The table summarizes the density of states near the Fermi level and work function computed for 6 films that contain tantalum, using the RPBE method as implemented in VASP. The geometries used here were obtained from an earlier relaxation with PBEsol.

```
crystal        crystal structure                     film  DOS within 0.2 eV of the Fermi level (states/eV per atom)  work function (eV)
TaW(100)                       –  10 Å, Ta at the surface                                                      1.228               3.866
TaC(110)               rock salt                    6.3 Å                                                      0.393               3.994
Ta2NbW3(100)                   –  10 Å, Nb at the surface                                                      1.295               3.738
Ta2C(10-10)            CdI2 type                   13.4 Å                                                      0.631               3.518
TaSiC2(11-20)                R3m                    9.6 Å                                                      0.239               3.828
TiTa2W3(100)                   –  10 Å, Ti at the surface                                                      1.218               3.601
```

The upper end of the density of states near the Fermi level range is occupied by Ta2NbW3(100) (1.295 states/eV per atom) and the lower end by TaSiC2(11-20) (0.239 states/eV per atom). For the crystals considered here, density of states near the Fermi level and work function vary largely independently of each other.